**Calculated volume per atom and static permittivity for crystals of space group Cm**

Below are 8 crystals of space group Cm. Their volume per atom and static permittivity come from calculations with PBEsol, run in the unnamed plane-wave code. These results come from calculations alone. They do not show that all of the crystals can be made, and some have only ever existed on paper.

```
crystal     volume per atom (Å³)  static relative permittivity
Y3Al3In2N8                 11.74                          44.4
TaNbGa2O8                  12.45                          14.9
La3YO6                     15.30                          25.3
La4C4SO3                   18.45                          17.3
La2C2SO                    20.33                          18.9
MgCd5S6                    24.32                           9.1
Ga3InTe2S4                 26.66                           9.7
Ca5MgSe6                   32.87                           6.6
```

Ca5MgSe6 has the largest volume per atom in the table, 32.87 Å³. At the other end, Y3Al3In2N8 has the smallest volume per atom, 11.74 Å³. The volume per atom and the static permittivity tend to move in opposite directions. A crystal with a larger volume per atom usually has a lower static permittivity.

The tendency does not hold everywhere. Take La2C2SO and TaNbGa2O8. The volume per atom of La2C2SO is 20.33 Å³ and that of TaNbGa2O8 is 12.45 Å³, so La2C2SO has the larger volume per atom. Even so, the static permittivity of La2C2SO is higher than that of TaNbGa2O8, 18.9 compared with 14.9. For the volume per atom, a mean of 16.63 Å³ holds for the 4 crystals that contain oxygen, and a mean of 23.90 Å³ for the others.